Values of mean nearest-neighbour distance, Poisson's ratio and maximum zone-centre phonon frequency without LO shift calculated for elemental crystals

Listed below are the mean nearest-neighbour distance, Poisson's ratio and maximum zone-centre phonon frequency without LO shift of 6 elemental crystals, as calculated with r2SCAN+rVV10 using VASP.

\begin{tabular}{lrrrr}
\hline
crystal & structure & mean nearest-neighbour distance (Å) & Poisson's ratio & max. phonon at Γ, no LO shift (cm⁻¹) \\
\hline
Sn & diamond & 2.830 & 0.2685 & 194 \\
As & R-3m & 2.521 & 0.2202 & 261 \\
Ge & diamond & 2.454 & 0.2072 & 302 \\
Si & diamond & 2.352 & 0.2164 & 520 \\
C & diamond & 1.542 & 0.0690 & 1326 \\
C & R-3m & 1.419 & 0.2046 & 1590 \\
\hline
\end{tabular}

Where the mean nearest-neighbour distance is larger, the Poisson's ratio is mostly higher too. An exception to this trend is Ge: its mean nearest-neighbour distance is larger than that of Si (2.454 Å vs 2.352 Å), yet its Poisson's ratio is lower (0.2072 vs 0.2164). With 0.2685, Sn has the highest Poisson's ratio of all crystals in the table, whereas the Poisson's ratio of C (diamond) is lowest, at 0.0690.